**Table: ionisation energy and electron affinity of films with (100) faces**

This table holds the calculated ionisation energy and electron affinity of 14 films with (100) faces. The calculations were done in VASP at the revTPSS level. For the geometry, we used structures that had already been relaxed with r2SCAN.

```
crystal,crystal structure,film,ionisation energy (eV),electron affinity (eV)
SnPb2Te2Se(100),Imm2,8.9 Å,4.39,3.80
HfSiSe(100),P4/nmm,7.2 Å,4.65,4.56
Pb5SeS4(100),C2/m,6.2 Å,4.67,3.89
AlGa2Sb2As(100),Imm2,8.6 Å,4.70,4.14
ZrO2(100),P4_2/nmc,5.4 Å,4.70,1.99
YOF(100),P4/nmm,9.5 Å,4.81,1.00
Al4GaSb5(100),Imm2,8.7 Å,4.86,4.10
CsCSN(100),Pnma,7.9 Å,5.49,1.07
BPS4(100),I-4,13.2 Å,5.64,3.32
CdHgS2(100),Pmn2_1,12.7 Å,5.73,4.48
Cd2SeS(100),Pmn2_1,8.6 Å,5.89,4.19
Al2O3(100),C2/m,11.5 Å,6.89,2.25
HfSiO4(100),P-42_1m,9.0 Å,7.37,2.62
SiO2(100),rutile,8.4 Å,8.65,3.66
```

Looking at the ionisation energy column, the values range from 4.39 eV for SnPb2Te2Se(100) up to 8.65 eV for SiO2(100). If you sort the crystals by ionisation energy, the electron affinity does not rise or fall in any clear pattern. The 3 crystals that contain silicon have a mean ionisation energy of 6.89 eV, while the others average 5.25 eV. Although YOF(100) and Al4GaSb5(100) are close in ionisation energy, at 4.81 eV and 4.86 eV, their electron affinity is quite different (1.00 eV and 4.10 eV).